Calculated values of maximum gap near the Fermi level and outward shift of the neighbours are reported here for 14 point defects in crystals that contain antimony. They were obtained with the unnamed code at the PBE level.

```
crystal,crystal structure,defect,max. gap near the Fermi level (eV),mean outward shift of neighbours (Å)
Bi3SbTe6,–,"Bi vacancy (site 1 of 3), sheet, cell of 19 atoms",0.71,0.28
Al5Sb2As2P,Cm,"Sb-on-Al antisite (next to 3 As and 1 Sb), cell of 30 atoms",0.31,0.28
Bi3SbS6,–,"Bi vacancy (site 3 of 3), sheet, cell of 29 atoms",0.58,0.35
Sr3LiSbO6,R-3c,"Li-on-Sr antisite, cell of 44 atoms",3.17,0.06
Al4SbAs2P,P-42m,"As-on-P antisite, cell of 64 atoms",0.66,0.07
BiSbTe3,–,"Bi-on-Sb antisite, sheet, cell of 20 atoms",0.85,0.06
GaAlSb2,R3m,"Al-on-Ga antisite, cell of 28 atoms",0.30,0.00
NaSb3F10,P6_3,"F vacancy (site 2 of 4), cell of 27 atoms",2.46,-0.22
Al3InSb2P2,Cm,"P vacancy (next to 2 Al and 2 In), cell of 31 atoms",0.25,-0.15
ZnSb2O4,P4_2/mbc,"O vacancy (next to 2 Sb and 1 Zn), cell of 27 atoms",1.09,-0.07
Ba2BiSbCl2O4,Amm2,"Cl vacancy (21-fold site), cell of 29 atoms",2.35,0.00
FeSbO4,I-4m2,"O vacancy (next to 2 Fe and 1 Sb), cell of 35 atoms",0.55,0.08
Al2SbAs,P-4m2,"Sb vacancy, cell of 31 atoms",0.48,-0.45
In4Sb3As,P-43m,"As vacancy, cell of 31 atoms",0.20,0.05
```

The outward shift of the neighbours ranges from −0.45 Å for the Sb vacancy in Al2SbAs to 0.35 Å for the Bi vacancy in Bi3SbS6. The outward shift of the neighbours and the maximum gap near the Fermi level do not appear to be correlated in any obvious way for these crystals. The 4 crystals that contain bismuth have a mean outward shift of the neighbours of 0.17 Å, compared with −0.03 Å for the remainder.